Using VASP with PBEsol, we computed maximum shift of a host atom and density of states near the Fermi level for 10 point defects in crystals that contain cobalt. The values follow.

| crystal | crystal structure | defect | max. shift of a host atom (Å) | DOS within 0.4 eV of the Fermi level (states/eV per atom) |
|---|---|---|---|---|
| HfCo2Si2 | I4/mmm | Si vacancy, cell of 24 atoms | 0.25 | 0.69 |
| Co3NiSi8 | Pmmm | Si interstitial, cell of 25 atoms | 0.29 | 0.20 |
| MnCoNi6 | P4/mmm | Mn-on-Ni antisite (next to 4 Mn and 8 Ni), cell of 32 atoms | 0.02 | 1.27 |
| TaCo2Ru | P4/mmm | Co vacancy, cell of 31 atoms | 0.08 | 1.12 |
| Hf4Co7Ge6 | Im-3m | Co vacancy (4-fold site), cell of 33 atoms | 0.08 | 0.53 |
| CaAl9CoAu | P-6m2 | Co interstitial, cell of 25 atoms | 0.71 | 0.33 |
| NbCo2 | cubic Laves | Co vacancy, cell of 23 atoms | 0.06 | 1.52 |
| Al2CoAg | P4/mmm | Al-on-Co antisite, −2.4% biaxial strain in the (001) plane, cell of 32 atoms | 0.13 | 0.38 |
| Al2CoRu | P4/mmm | Al-on-Ru antisite, cell of 32 atoms | 0.11 | 0.49 |
| FeCo4Ni3 | P-4m2 | Fe-on-Ni antisite (next to 4 Co, 4 Fe and 4 Ni), cell of 32 atoms | 0.01 | 1.01 |

Broadly, a crystal with a higher density of states near the Fermi level has a smaller maximum shift of a host atom. Compared with the Al-on-Ru antisite in Al2CoRu, the Si vacancy in HfCo2Si2 has a higher density of states near the Fermi level (0.69 states/eV per atom, 0.49 states/eV per atom) and still a larger maximum shift of a host atom (0.25 Å, 0.11 Å). For the 3 entries that contain aluminium, the mean maximum shift of a host atom comes to 0.32 Å, compared with 0.11 Å for the rest.